For 11 films that contain sulfur I computed the surface energy and electron affinity using r2SCAN+rVV10 as implemented in the unnamed code. The values are collected below.

```
crystal,crystal structure,film,surface energy (J/m²),electron affinity (eV)
KCSN(010),Pbcm,9.9 Å,0.304,1.53
InTlS2(100),I4/mcm,3.9 Å,0.356,4.09
CdPbSeS(11-20),R3m,4.2 Å,0.386,3.34
Pb3SeS2(010),Immm,9.0 Å,0.411,3.45
CdS(10-10),wurtzite,10.7 Å,0.529,4.36
Bi2SO2(100),Pnnm,3.8 Å,0.557,3.14
LiNiSO(11-20),P3m1,6.0 Å,0.584,5.15
CuSbS2(100),Pnma,15.0 Å,0.632,4.84
PdS2(010),Pbca,8.4 Å,0.851,4.99
GaAg2BS4(100),I-4,13.7 Å,0.889,4.44
MgNb2S4(001),Pnnm,5.0 Å,1.579,4.59
```

I see the electron affinity and the surface energy rising together in most cases: a crystal with a larger electron affinity usually has a higher surface energy. An exception I find is InTlS2(100), whose electron affinity (4.09 eV) is larger than that of Bi2SO2(100) (3.14 eV) while its surface energy (0.356 J/m²) is lower than that of Bi2SO2(100) (0.557 J/m²). LiNiSO(11-20) and GaAg2BS4(100) likewise break the pattern. Of the two, LiNiSO(11-20) has the larger electron affinity, 5.15 eV against 4.44 eV for GaAg2BS4(100). Even so, the surface energy I obtained for LiNiSO(11-20), 0.584 J/m², is lower than the 0.889 J/m² of GaAg2BS4(100).